Films that contain tin: electron affinity, minimum direct gap and surface energy relative to the bulk and H2

What we had here were 11 films that contain tin, and for each of them we calculated the electron affinity, minimum direct gap and surface energy relative to the bulk and H2 with PBEsol, using VASP.

| crystal | crystal structure | film | electron affinity (eV) | minimum direct gap (eV) | surface energy against bulk and H2 (J/m²) |
|---|---|---|---|---|---|
| SiGeSn(11-20) | P3m1 | 8.3 Å, H-capped | 3.544 | 1.1 | 0.25 |
| SiGe4Sn(010) | Imm2 | 4.1 Å, H-capped | 3.375 | 1.3 | 0.30 |
| SiSn(100) | Pmm2 | 6.3 Å, H-capped | 3.337 | 1.3 | 0.26 |
| SnC(10-10) | wurtzite | 9.2 Å, H-capped | 2.607 | 1.9 | -0.16 |
| Si7Sn(010) | Cmm2 | 14.3 Å, H-capped | 4.005 | 0.4 | 0.38 |
| Si2Ge3Sn(010) | Cm | 6.1 Å, H-capped | 3.309 | 1.3 | 0.27 |
| Si5Sn(010) | Imm2 | 17.8 Å, H-capped | 3.845 | 0.4 | 0.19 |
| SiGe2Sn3(11-20) | P3m1 | 8.6 Å, H-capped | 3.792 | 1.0 | 0.23 |
| Si2Sn(11-20) | P3m1 | 4.1 Å, H-capped | 3.050 | 2.0 | 0.19 |
| Ge3Sn(001) | C2/m | 7.2 Å, H-capped | 3.864 | 1.0 | 0.61 |
| SiGeSn2(11-20) | R3m | 4.2 Å, H-capped | 3.342 | 1.8 | 0.21 |

We saw electron affinity run against minimum direct gap in the main, so that a larger minimum direct gap usually went with a smaller electron affinity. SiGeSn2(11-20) and Si2Ge3Sn(010) were among the cases that broke the trend. With 1.8 eV, SiGeSn2(11-20) had a minimum direct gap that was larger than the 1.3 eV of Si2Ge3Sn(010), and still its electron affinity of 3.342 eV was larger than the 3.309 eV of Si2Ge3Sn(010).